For 10 crystals that contain silicon, we calculated densities of states near the Fermi level with TPSS as implemented in VASP 6.6.1, and the results are collected below. The structures used here had already been relaxed with PBE. The formula alone gives the mean atomic mass, so that column does not depend on the calculations.

```
crystal     structure  DOS within 0.2 eV of the Fermi level (states/eV per atom)  mean atomic mass (u)
Si2GeSn2          R3m                                                      0.209                    73
MgSiGe            R3m                                                      0.268                    42
HfNbSi2Ge2         C2                                                      0.283                    79
LiSiGe            R3m                                                      0.285                    36
Pd4Si3Ge           R3                                                      0.302                    73
CoNi2IrSi4         Pm                                                      0.359                    60
NiIrRuSi6        I4mm                                                      0.410                    58
TiNbSi4          Amm2                                                      0.431                    42
TaNbSiC           R3m                                                      0.675                    78
V4Si3Ge          Pmmm                                                      0.710                    45
```

In this table, the density of states near the Fermi level and the mean atomic mass show no clear relation to each other.